The workflow computed density and lattice parameter a for 6 crystals of space group Pm-3m that contain phosphorus. It used PBE as the method and SIESTA as the program. The results are collected in the following table. Mean atomic masses are taken from the chemical formulas. They are not outputs of the calculations.

| crystal | mean atomic mass (u) | density (g/cm³) | a (Å) |
|---|---|---|---|
| La4Sb3P | 118.99 | 5.91 | 6.4433 |
| La4SbP3 | 96.29 | 5.36 | 6.2009 |
| La4P3S | 85.08 | 5.18 | 6.0202 |
| La4PS3 | 85.35 | 5.40 | 5.9436 |
| La3AlP | 94.94 | 4.52 | 5.5850 |
| Mg3GaP | 34.72 | 2.44 | 4.9038 |

- Crystals with a higher density mostly have a larger lattice parameter a as well.
- Compare La4PS3 with La4SbP3. The density is 5.40 g/cm³ for La4PS3 and 5.36 g/cm³ for La4SbP3, so it is higher for La4PS3. The lattice parameter a is 5.9436 Å for La4PS3 and 6.2009 Å for La4SbP3, which is smaller for La4PS3.
- The lattice parameter a ranges from 4.9038 Å for Mg3GaP to 6.4433 Å for La4Sb3P.